### Crystals that contain molybdenum, calculated volume per atom and formation energy

Volume per atom and formation energy were calculated for 11 crystals that contain molybdenum with LDA in the unnamed plane-wave code and are collected below.

| crystal | structure | volume per atom (Å³) | formation energy (eV/atom) |
|---|---|---|---|
| ReMoO6 | P42_12 | 12.965 | -2.102 |
| V3MoO8 | Cm | 10.978 | -2.558 |
| Nb2MoN3 | Immm | 10.126 | -1.064 |
| TiMo3C2N2 | P-3m1 | 9.754 | -0.798 |
| AlFe2Mo | Heusler | 11.770 | -0.279 |
| AlOs2Mo | Heusler | 13.909 | -0.123 |
| MoC | P6_3mc | 11.493 | 0.145 |
| Nb2PtIrW2Mo2 | P1 | 15.502 | -0.190 |
| NbMoSe2S2 | P-6m2 | 18.786 | -0.970 |
| TaMo2SnSe6S2 | P-6m2 | 20.092 | -0.599 |
| Ta3Co7Mo3 | R3m | 12.396 | -0.246 |

The highest formation energy belongs to MoC (0.145 eV/atom) and the lowest to V3MoO8 (-2.558 eV/atom). No clear relation between formation energy and volume per atom in this table.